Below are 15 boron-doped crystals that contain germanium. For each one the table gives the change in volume per atom and substitution energy, as calculated with PET-MAD-S 1.6 in UPET.

| crystal | crystal structure | defect | change in volume (%) | substitution energy (eV) |
|---|---|---|---|---|
| Si2Ge7Sn | R3m | B-doped, cell of 30 atoms | −3.47 | 0.79 |
| Ge | P6_3/mmc | B-doped, cell of 32 atoms | −3.42 | 0.81 |
| SiGe2Sn | R3m | B-doped, cell of 28 atoms | −3.16 | 1.07 |
| Si3Ge6Sn | Cm | B-doped, cell of 30 atoms | −3.14 | 0.62 |
| Si3Ge2 | Imm2 | B-doped, cell of 30 atoms | −2.89 | 0.55 |
| SiGeSn2 | P3m1 | B-doped, cell of 32 atoms | −2.84 | 0.90 |
| Si4Ge5Sn | I-4m2 | B-doped, cell of 30 atoms | −2.80 | 0.77 |
| Si3Ge5Sn2 | I-4m2 | B-doped, cell of 30 atoms | −2.74 | 0.99 |
| SiGe7 | R3 | B-doped, cell of 32 atoms | −2.67 | 0.89 |
| Si11Ge | C2 | B-doped, cell of 36 atoms | −2.38 | 0.44 |
| Si2Ge | P3m1 | B-doped, cell of 54 atoms | −1.65 | 0.47 |
| SiGe | P-3m1 | B-doped, −1.2% biaxial strain in the (0001) plane, cell of 32 atoms | −1.11 | 0.69 |
| Si2GeC | P6_3mc | B-doped, cell of 32 atoms | 0.95 | −0.98 |
| Si3Ge3SnC | Pmm2 | B-doped, cell of 32 atoms | 0.96 | −1.14 |
| Si4GeC | Cm | B-doped, cell of 36 atoms | 1.04 | −0.63 |

- In most cases, the crystals with a higher substitution energy show a smaller change in volume per atom.
- Exceptions exist. Take B-doped SiGe7: its substitution energy, 0.89 eV, is higher than that of B-doped Si3Ge6Sn, 0.62 eV. Yet its change in volume per atom, −2.67 %, is larger than that of B-doped Si3Ge6Sn, −3.14 %.
- A mean substitution energy of −0.92 eV applies to the 3 crystals that contain carbon, against 0.75 eV for all other entries.
- For substitution energy, the extremes are B-doped SiGe2Sn (1.07 eV), with the highest value, and B-doped Si3Ge3SnC (−1.14 eV), with the lowest value.